### Worked example: lattice parameter a and maximum atomic spin moment of crystals with the cubic perovskite structure

We start from a table of 11 crystals with the cubic perovskite structure. For each one it gives the lattice parameter a and maximum atomic spin moment, as calculated with PBEsol in Quantum ESPRESSO.

| crystal | a (Å) | max. spin moment of an atom (μB) |
|---|---|---|
| CaRuO3 | 3.870 | 0.89 |
| RbMnF3 | 4.207 | 4.10 |
| NaMnF3 | 4.110 | 4.05 |
| KMnF3 | 4.160 | 4.07 |
| YFeO3 | 3.717 | 2.06 |
| LaVO3 | 3.842 | 0.39 |
| LaMnO3 | 3.845 | 2.82 |
| LiMnF3 | 4.089 | 4.03 |
| LaFeS3 | 4.507 | 2.21 |
| CaFeH3 | 3.461 | 0.92 |
| CsMnF3 | 4.297 | 4.21 |

Of the crystals in the table, LaFeS3 has the largest lattice parameter a, 4.507 Å, and CaFeH3 the smallest, 3.461 Å. If we order the crystals by maximum atomic spin moment, the lattice parameter a mostly increases along the list as well. Not every pair follows this. Although NaMnF3 has a larger maximum atomic spin moment than LaFeS3 (4.05 μB against 2.21 μB), its lattice parameter a is smaller (4.110 Å against 4.507 Å). In the series LiMnF3 4.089 Å, NaMnF3 4.110 Å, KMnF3 4.160 Å, RbMnF3 4.207 Å, CsMnF3 4.297 Å, only one element changes, and the lattice parameter a increases every time it is replaced by the next heavier one. Splitting the table helps: the 4 crystals that contain oxygen average 3.819 Å in lattice parameter a, while the others average 4.119 Å.